## Crystals that contain cobalt compared by formation energy and volume per atom

The table lists the formation energy and volume per atom of 12 crystals that contain cobalt, calculated with PBE in VASP 6.6.1. The mean atomic mass follows from the formula of each crystal and therefore does not depend on the calculations. With PBE, volumes tend to come out slightly too large, which makes the densities slightly too low.

| crystal | mean atomic mass (u) | formation energy (eV/atom) | volume per atom (Å³) |
|---|---|---|---|
| TaCoC2 (Pnma) | 65.98 | 0.173 | 10.0 |
| Fe3Co (C2/m) | 56.62 | 0.128 | 10.6 |
| ErTiFe8Co3 (Imm2) | 64.51 | -0.111 | 12.8 |
| MnFe2CoNi2Pt2 (C2/m) | 91.64 | -0.123 | 12.8 |
| Zr2Co3Os (R-3m) | 91.58 | -0.357 | 14.5 |
| TiCoRuSi6 (I4mm) | 41.82 | -0.349 | 14.7 |
| CoCuAu2Pd2 (Pm) | 121.54 | 0.057 | 15.2 |
| Dy2CoP2 (P-3m1) | 89.18 | -1.257 | 19.1 |
| Nd3GaCo3 (Cmcm) | 97.03 | -0.223 | 20.4 |
| CoNi2Sn6 (I4/mmm) | 98.73 | -0.145 | 20.5 |
| PrIn3CdCo (Cmcm) | 109.45 | -0.256 | 22.8 |
| Pr5Al2Co3 (I2_13) | 93.53 | -0.202 | 23.3 |

No crystal in the table exceeds the volume per atom of Pr5Al2Co3, which is 23.3 Å³, and none falls below that of TaCoC2, which is 10.0 Å³. In most of the table, where the volume per atom is larger, the mean atomic mass is higher as well. Compare Pr5Al2Co3 (volume per atom 23.3 Å³, mean atomic mass 93.53 u) with CoCuAu2Pd2 (volume per atom 15.2 Å³, mean atomic mass 121.54 u). The volume per atom is larger for Pr5Al2Co3, but the mean atomic mass is lower, contrary to the tendency. Compare Zr2Co3Os and TiCoRuSi6. Their volumes per atom, 14.5 Å³ and 14.7 Å³, are close, while their mean atomic masses, 91.58 u and 41.82 u, differ markedly. Among the 3 crystals that contain iron, the volume per atom averages 12.1 Å³, and among the others it averages 17.8 Å³.